# Table: minimum direct gaps of crystals of three elements

The table below lists the minimum direct gaps of 14 crystals of three elements, calculated with PBE in Quantum ESPRESSO. The crystal structures had been relaxed with PBE+D3(BJ) before these calculations were carried out. No calculation was needed for the mean atomic mass, which is obtained from the formula.

| crystal | minimum direct gap (eV) | mean atomic mass (u) |
|---|---|---|
| HfNCl (Pmmn) | 2.2 | 76.0 |
| W3Se2S4 (Cm) | 1.2 | 93.1 |
| ZnSnO2 (P4mm) | 1.8 | 54.0 |
| ZrHfS4 (P2/m) | 0.9 | 66.3 |
| CuSbCl4 (C2/m) | 0.6 | 54.5 |
| VBiC2 (R3m) | 0.7 | 71.0 |
| Sb2Br5Cl (Amm2) | 2.9 | 84.8 |
| BiIO (P4/nmm) | 1.9 | 117.3 |
| TaAsF8 (Cmmm) | 2.8 | 40.8 |
| HfPtS4 (P2/m) | 0.9 | 83.6 |
| WMoSe4 (Pmmn) | 1.1 | 99.3 |
| TaPF8 (Cmmm) | 2.6 | 36.4 |
| Ir2Br5Cl (Amm2) | 1.2 | 102.4 |
| CuAsCl4 (C2/m) | 0.3 | 46.7 |

Knowing the minimum direct gap of a crystal in this table tells us little about its mean atomic mass. The minimum direct gap ranges from 0.3 eV for CuAsCl4 to 2.9 eV for Sb2Br5Cl.